For 8 point defects in crystals that contain selenium, the outward shift of the neighbours, maximum shift of a host atom, defect formation energy and maximum gap near the Fermi level were calculated with PBE+D3(BJ). The calculations were run in VASP 6.6.1, and the results are collected in the table.

| crystal | crystal structure | defect | mean outward shift of neighbours (Å) | max. shift of a host atom (Å) | defect formation energy (eV) | max. gap near the Fermi level (eV) |
|---|---|---|---|---|---|---|
| WMo3Se8 | P-6m2 | W-on-Mo antisite (site 1 of 2), cell of 36 atoms | 0.00 | 0.01 | 0.36 | 0.78 |
| Mo4Se3S5 | P3m1 | Se-on-S antisite (site 4 of 5), cell of 36 atoms | 0.04 | 0.05 | 0.47 | 0.58 |
| WMoSeS3 | P3m1 | Se vacancy (next to 3 W), cell of 35 atoms | -0.06 | 0.07 | 2.69 | 0.59 |
| W4TeSe7 | Cm | Se vacancy (site 3 of 7), cell of 23 atoms | -0.08 | 0.12 | 3.32 | 0.44 |
| Bi2Sb2Te5Se | R3m | Sb vacancy (next to 3 Se and 3 Te), cell of 29 atoms | 0.06 | 0.19 | 1.86 | 0.46 |
| WMo3Se3S5 | P3m1 | S-on-Se antisite (site 2 of 3), cell of 36 atoms | -0.03 | 0.03 | -0.53 | 0.63 |
| In4Se3S | P3m1 | S-on-Se antisite (site 3 of 3), cell of 32 atoms | -0.03 | 0.03 | -0.22 | 0.45 |
| Mo2Se3S | P-6m2 | Se vacancy (site 2 of 3), cell of 35 atoms | -0.03 | 0.04 | 2.93 | 0.36 |

The largest maximum shift of a host atom in the table is found for the Sb vacancy in Bi2Sb2Te5Se (0.19 Å), the smallest for the W-on-Mo antisite in WMo3Se8 (0.01 Å). Crystals with a larger maximum shift of a host atom tend to have a higher defect formation energy as well. The Sb vacancy in Bi2Sb2Te5Se and the Se vacancy in Mo2Se3S go against this. Although the maximum shift of a host atom of the Sb vacancy in Bi2Sb2Te5Se (0.19 Å) is larger than that of the Se vacancy in Mo2Se3S (0.04 Å), a lower defect formation energy is obtained for the Sb vacancy in Bi2Sb2Te5Se: 1.86 eV against 2.93 eV. The mean maximum shift of a host atom is 0.04 Å for the 5 crystals that contain molybdenum and 0.11 Å for all others.

In the defect energies, the defects are neutral and the atoms are exchanged with the pure elements.